**Calculated maximum zone-centre phonon frequency without LO shift and volume per atom of crystals of space group Cmmm**

For 10 crystals of space group Cmmm, the maximum zone-centre phonon frequency without LO shift and volume per atom were calculated with WC using SIESTA, and the results are collected below. The mean atomic mass is taken from the formulas. It is not an output of the calculations.

```json
[
  {"crystal": "GeSnO4", "mean atomic mass (u)": 43, "max. phonon at Γ, no LO shift (cm⁻¹)": 760.0, "volume per atom (Å³)": 11.1},
  {"crystal": "NbSi", "mean atomic mass (u)": 60, "max. phonon at Γ, no LO shift (cm⁻¹)": 406.9, "volume per atom (Å³)": 15.6},
  {"crystal": "TaNbAl6", "mean atomic mass (u)": 54, "max. phonon at Γ, no LO shift (cm⁻¹)": 401.8, "volume per atom (Å³)": 15.7},
  {"crystal": "Cd2PbS3", "mean atomic mass (u)": 88, "max. phonon at Γ, no LO shift (cm⁻¹)": 302.7, "volume per atom (Å³)": 24.6},
  {"crystal": "SiGeO4", "mean atomic mass (u)": 27, "max. phonon at Γ, no LO shift (cm⁻¹)": 868.8, "volume per atom (Å³)": 8.8},
  {"crystal": "HfSi", "mean atomic mass (u)": 103, "max. phonon at Γ, no LO shift (cm⁻¹)": 317.9, "volume per atom (Å³)": 17.2},
  {"crystal": "SrCd2S3", "mean atomic mass (u)": 68, "max. phonon at Γ, no LO shift (cm⁻¹)": 300.7, "volume per atom (Å³)": 25.3},
  {"crystal": "TiSi", "mean atomic mass (u)": 38, "max. phonon at Γ, no LO shift (cm⁻¹)": 363.9, "volume per atom (Å³)": 14.3},
  {"crystal": "In3Pb", "mean atomic mass (u)": 138, "max. phonon at Γ, no LO shift (cm⁻¹)": 107.3, "volume per atom (Å³)": 27.3},
  {"crystal": "HfGeO4", "mean atomic mass (u)": 53, "max. phonon at Γ, no LO shift (cm⁻¹)": 793.9, "volume per atom (Å³)": 11.1}
]
```

The maximum zone-centre phonon frequency without LO shift is usually lower where the volume per atom is larger. Exceptions exist. One is NbSi, whose volume per atom of 15.6 Å³ is larger than the 14.3 Å³ of TiSi, while its maximum zone-centre phonon frequency without LO shift of 406.9 cm⁻¹ is higher than the 363.9 cm⁻¹ of TiSi.